So far I have finished 12 crystals of space group Imm2. The table shows their estimated Vickers hardness and maximum zone-centre phonon frequency without LO shift, all calculated with PET-OMAD-S+D3(BJ) in UPET 0.3.1. I should add that these calculations say nothing about whether every one of these crystals can be made. Some exist only on paper.

```
crystal      estimated Vickers hardness (GPa)  max. phonon at Γ, no LO shift (cm⁻¹)
GaIn2AsN2                                   6                                 572.7
Ga5As2P3                                    6                                 383.4
Al3AsP2                                     6                                 442.9
Al5As2P3                                    6                                 447.0
Al6GaAs6P                                   6                                 440.6
AlGaInP3                                    5                                 434.7
Ga3SbAsP                                    5                                 337.8
Ga2In3AsP4                                  5                                 351.6
Al2In5As6N                                  4                                 401.0
In5As2P3                                    4                                 342.1
Al2In5SbAs6                                 4                                 350.4
AlIn2SbAs2                                  4                                 336.6
```

As far as I can see, the estimated Vickers hardness tends to follow the maximum zone-centre phonon frequency without LO shift: where the maximum zone-centre phonon frequency without LO shift is higher, the estimated Vickers hardness is usually higher too. The trend does not hold for Al2In5As6N and Ga3SbAsP. Although the maximum zone-centre phonon frequency without LO shift of Al2In5As6N is higher (401.0 cm⁻¹ compared with 337.8 cm⁻¹), its estimated Vickers hardness of 4 GPa is lower than the 5 GPa of Ga3SbAsP. The mean maximum zone-centre phonon frequency without LO shift differs between the two groups, at 341.6 cm⁻¹ for the 3 crystals that contain antimony and 424.0 cm⁻¹ for all others. For the series Al5As2P3 447.0 cm⁻¹, Ga5As2P3 383.4 cm⁻¹, In5As2P3 342.1 cm⁻¹, in which a single element moves down its group, each step gives a smaller value of maximum zone-centre phonon frequency without LO shift. Of the crystals in the table, GaIn2AsN2 has the highest maximum zone-centre phonon frequency without LO shift (572.7 cm⁻¹) and AlIn2SbAs2 the lowest maximum zone-centre phonon frequency without LO shift (336.6 cm⁻¹).